Calculations with r2SCAN in the unnamed code provide the minimum optical phonon frequency and elastic constant C12 of the 8 crystals that contain potassium shown in the table below.

| crystal | min. optical phonon at Γ (cm⁻¹) | C12 (GPa) |
|---|---|---|
| KNbO3 (R3m) | 185.53 | 87.8 |
| KBiO2 (R-3m) | -91.62 | 52.7 |
| KLaHf2Se6 (P4/mmm) | -80.57 | 30.3 |
| K3NaSe2O8 (P-3m1) | 36.87 | 22.7 |
| KNaAl2Te4 (I422) | 18.04 | 18.4 |
| KNa2AuO2 (I4mm) | 97.30 | 16.7 |
| KNa2AgO2 (I4mm) | 88.11 | 13.5 |
| K4BrCl3 (R-3m) | 52.71 | 9.8 |

In these data, knowledge of the minimum optical phonon frequency gives little indication of the elastic constant C12. KNbO3 stands at the upper end of the range, with a minimum optical phonon frequency of 185.53 cm⁻¹, and KBiO2 at the lower end, with -91.62 cm⁻¹. Negative values in the table of phonon frequencies should be read as imaginary frequencies. Their presence shows that the structure, as given, is not stable.